Calculations with PBEsol, performed in VASP, provide the change in volume per atom and distance to the site's neighbours of 10 point defects in crystals that contain silver, which are shown in the table.

| crystal | crystal structure | defect | change in volume (%) | mean distance to neighbours (Å) |
|---|---|---|---|---|
| Al2CoAg | P4/mmm | 12.5% Ni, −3% biaxial strain in the (001) plane | 0.5 | 2.4512 |
| AgAu | WC type | 8.33% Cd | 0.6 | 2.8894 |
| Al4Ag | P-6m2 | 16.7% Pb | 4.5 | 3.1814 |
| VAg3O4 | C2/c | Pb-doped, cell of 32 atoms | 2.1 | 2.4822 |
| ScAgGe | P-62m | Ga-doped, cell of 27 atoms | 0.2 | 2.7623 |
| Ag3Au | P6_3/mmc | Ni-doped, cell of 24 atoms | -1.6 | 2.8092 |
| AgSbO3 | Fd-3m | Ge-doped, cell of 40 atoms | -2.2 | 1.8973 |
| AlAgS2 | P3m1 | Pb-doped, cell of 36 atoms | 2.8 | 2.9086 |
| Cu7AgO4 | P2/m | N-doped, cell of 24 atoms | -0.4 | 1.7975 |
| AgO | P4_2/mmc | 25% Li | -8.8 | 2.0245 |

As a rule, though not without exceptions, the crystals whose change in volume per atom is larger are also those whose distance to the site's neighbours is larger. A case that does not fit is that of Al2CoAg with 12.5% Ni and Ni-doped Ag3Au. The change in volume per atom is 0.5 % for Al2CoAg with 12.5% Ni and -1.6 % for Ni-doped Ag3Au, and the distance to the site's neighbours is 2.4512 Å and 2.8092 Å, so the crystal with the larger change in volume per atom here has the smaller distance to the site's neighbours. The mean distance to the site's neighbours is 2.0504 Å among the 4 crystals that contain oxygen and 2.8337 Å among those that do not. The distance to the site's neighbours ranges from 1.7975 Å for N-doped Cu7AgO4 to 3.1814 Å for Al4Ag with 16.7% Pb.